The table lists the lattice parameter a, refractive index and shear modulus of 8 crystals of space group P2/m that contain nitrogen, calculated with PBEsol in VASP.

```
crystal	a (Å)	long-wavelength refractive index	shear modulus (GPa)
LuScIn2N4	5.58	3.0	103.7
ScAl2GaN4	5.12	2.7	164.6
Y2AlInN4	5.53	2.9	90.4
ScAlGa2N4	5.16	2.8	134.6
SrCaBrN	6.55	2.3	33.4
YScAlInN4	5.42	2.9	111.6
Sc2AlInN4	5.43	2.9	129.6
ScAl2InN4	5.25	2.8	146.6
```

Range of the lattice parameter a: from 5.12 Å for ScAl2GaN4 to 6.55 Å for SrCaBrN. In most cases, the shear modulus is lower where the lattice parameter a is larger. LuScIn2N4 has a larger lattice parameter a than Y2AlInN4 (5.58 Å against 5.53 Å). Its shear modulus is nevertheless higher: 103.7 GPa against 90.4 GPa.